## Calculated density and volume per atom for crystals that contain barium

Let's look at 14 crystals that contain barium. We use Quantum ESPRESSO with vdW-DF3-opt1 to calculate their density and volume per atom, and the table sums them up. The mean atomic mass in the table doesn't come from the calculations. We get it straight from the formula.

\begin{tabular}{lrrrr}
\hline
crystal & structure & density (g/cm³) & mean atomic mass (u) & volume per atom (Å³) \\
\hline
BaSrZr2O6 & I-42m & 5.864 & 50.3 & 14.255 \\
BaZrO3 & cubic perovskite & 6.229 & 55.3 & 14.745 \\
BaC2 & C2/m & 3.947 & 53.8 & 22.629 \\
BaSnO3 & R-3c & 7.093 & 60.8 & 14.236 \\
BaZnO2 & R-3m & 4.489 & 58.7 & 21.704 \\
BaSrTl4O4 & P2/m & 8.638 & 110.6 & 21.271 \\
BaSnO3 & cubic perovskite & 7.099 & 60.8 & 14.224 \\
BaPbNCl & Pmm2 & 6.168 & 98.5 & 26.519 \\
Ba2ZrSnO6 & Fm-3m & 6.720 & 58.1 & 14.346 \\
BaTiO3 & P4mm & 6.070 & 46.6 & 12.758 \\
BaZrO3 & I4/mcm & 6.229 & 55.3 & 14.745 \\
Ba3HfSn2O9 & P-3m1 & 7.544 & 64.8 & 14.262 \\
BaNbO3 & cubic perovskite & 6.784 & 55.6 & 13.621 \\
Ba2HfNbO6 & Fm-3m & 7.625 & 64.2 & 13.982 \\
\hline
\end{tabular}

The density runs from 3.947 g/cm³ for BaC2 up to 8.638 g/cm³ for BaSrTl4O4. When the density goes up, the mean atomic mass mostly goes up with it. Compare BaNbO3 with BaPbNCl. With 6.784 g/cm³ against 6.168 g/cm³, BaNbO3 has the higher density, yet its mean atomic mass of 55.6 u comes out lower than the 98.5 u we find for BaPbNCl. More room per atom explains it. BaPbNCl has 26.519 Å³ per atom and BaNbO3 has 13.621 Å³. With density equal to mean atomic mass over volume per atom, that is enough to make BaPbNCl less dense, even though its atoms are heavier. Another pair that doesn't fit is BaZrO3 (cubic perovskite) and BaZnO2. If you put their numbers side by side, the density is 6.229 g/cm³ for BaZrO3 (cubic perovskite) and 4.489 g/cm³ for BaZnO2, so BaZrO3 (cubic perovskite) has the higher density. The mean atomic mass, though, is 55.3 u for BaZrO3 (cubic perovskite) and 58.7 u for BaZnO2, which makes it lower for BaZrO3 (cubic perovskite). BaZnO2 loses on density to BaZrO3 (cubic perovskite) despite its heavier atoms, because they are spread out more (21.704 Å³ per atom against 14.745 Å³). Density is mean atomic mass divided by volume per atom, and here the volume wins. With 6.168 g/cm³ for BaPbNCl and 6.070 g/cm³ for BaTiO3, the density barely differs, yet we get 98.5 u and 46.6 u for the mean atomic mass.